# Calculated volume per atom and density for crystals that contain molybdenum

The table lists volume per atom and density for 9 crystals that contain molybdenum, calculated with r2SCAN in VASP.

| crystal | structure | volume per atom (Å³) | density (g/cm³) |
|---|---|---|---|
| CrMoO6 | P4/mbm | 12.16 | 4.16 |
| MoPbO4 | I4_1/a | 14.97 | 6.79 |
| VMoN2 | P3m1 | 9.32 | 7.79 |
| TiRuMo2N2 | Imm2 | 11.78 | 8.67 |
| WMo5N6 | C2/m | 10.02 | 10.32 |
| W2MoSe9 | P-3m1 | 29.74 | 5.46 |
| VMoC | P2/m | 11.68 | 7.53 |
| IrMo | Pmma | 14.79 | 16.18 |
| WMo2Sn6 | C222 | 19.49 | 10.30 |

The volumes per atom do not follow the densities in any recognisable pattern. We use the relation that density is the mean atomic mass over the volume per atom. For mass in u and volume in Å³, a factor of 1.6605 converts the result to g/cm³. With a density of 10.32 g/cm³ for WMo5N6 and 10.30 g/cm³ for WMo2Sn6, the two are close in density. Their volumes per atom, 10.02 Å³ and 19.49 Å³, are clearly apart. W2MoSe9 tops the table in volume per atom with 29.74 Å³, while VMoN2 comes last with 9.32 Å³.